**Calculated minimum optical phonon frequency and shear modulus for crystals of space group C2**

The table below lists the minimum optical phonon frequency and shear modulus of 13 crystals of space group C2, all calculated with PET-OMat-S+D3(BJ) in UPET.

```
crystal,min. optical phonon at Γ (cm⁻¹),shear modulus (GPa)
TaNbBi2,36.0,41
Cu4SiCS6,32.7,20
TiWO5,99.9,77
Hf3Si3P8,36.4,37
In5As3P2,61.4,28
TaNbP2,115.1,119
ZnIn4CdSe8,30.4,17
LiIn5Te8,20.1,13
Si3Sn3N8,90.8,75
AlB5As3N3,41.4,33
Ga2In3P5,79.4,37
In5Sb2As3,49.1,22
Si3Ge3N8,180.4,127
```

The shear modulus and the minimum optical phonon frequency are broadly linked, in that crystals with a higher shear modulus mostly show a higher minimum optical phonon frequency. The tendency does not hold everywhere. Compared with In5As3P2, TaNbBi2 has a higher shear modulus (41 GPa against 28 GPa) but a lower minimum optical phonon frequency (36.0 cm⁻¹ against 61.4 cm⁻¹). The minimum optical phonon frequency ranges from 20.1 cm⁻¹ for LiIn5Te8 up to 180.4 cm⁻¹ for Si3Ge3N8. The 3 crystals that contain nitrogen have a mean minimum optical phonon frequency of 104.2 cm⁻¹, while the rest average 56.0 cm⁻¹. Whether every crystal listed here can actually be made is a question these calculations do not answer, and some of them have so far existed only in theory.